Calculated electron affinity, band gap and ionisation energy of films that contain tin

Below are the electron affinity, band gap and ionisation energy of 6 films that contain tin. They come from PBE calculations in CP2K. The structures come from an earlier relaxation with LDA.

```
crystal         crystal structure              film  electron affinity (eV)  band gap (eV)  ionisation energy (eV)
MgSnO3(0001)                  R-3            13.9 Å                    2.78            3.2                    5.95
MgSnSeS(11-20)                R3m             5.9 Å                    3.29            1.7                    5.00
CdSnTe2(11-20)               R-3m             4.3 Å                    4.03            0.8                    4.83
Si2GeSn(100)                 Pmma   4.0 Å, H-capped                    3.46            1.2                    4.70
GeSn(10-10)              wurtzite  11.1 Å, H-capped                    3.75            0.7                    4.42
MgSnTeS(11-20)                R3m            18.3 Å                    3.64            0.5                    4.11
```

The band gap ranges from 0.5 eV for MgSnTeS(11-20) to 3.2 eV for MgSnO3(0001). Band gap and ionisation energy mostly rise together. A larger band gap usually comes with a higher ionisation energy. Compare Si2GeSn(100) with CdSnTe2(11-20). The band gap of Si2GeSn(100) is larger, at 1.2 eV against 0.8 eV. But its ionisation energy is lower, at 4.70 eV against 4.83 eV. The 3 crystals that contain magnesium have a mean band gap of 1.8 eV. The others have a mean of 0.9 eV.